**Results for crystals that contain manganese: band gap and net spin moment per atom**

For 11 crystals that contain manganese I calculated the band gap and net spin moment per atom with RPBE, using SIESTA. The results are in the table.

| crystal | structure | band gap (eV) | net moment per atom (μB) |
|---|---|---|---|
| ZrMnF6 | Fm-3m | 3.09 | 0.62 |
| MgMnF4 | Cmmm | 2.87 | 0.83 |
| Ti2MnCdO6 | R3 | 1.68 | 0.50 |
| MnO | R-3m | 0.97 | 0.00 |
| HfMnNi2O6 | R3 | 0.85 | 0.70 |
| MnAs2O6 | P-31m | 0.57 | 0.56 |
| Mn2BiBr | P-6m2 | 0.55 | 0.00 |
| MnZn | CsCl type | 0.00 | 0.00 |
| MnCoO2 | R-3m | 0.00 | 0.50 |
| MnFePt6 | P4/mmm | 0.00 | 1.11 |
| VMnO4 | Cmmm | 0.00 | 0.66 |

The band gap did not follow the net spin moment per atom in any clear way here.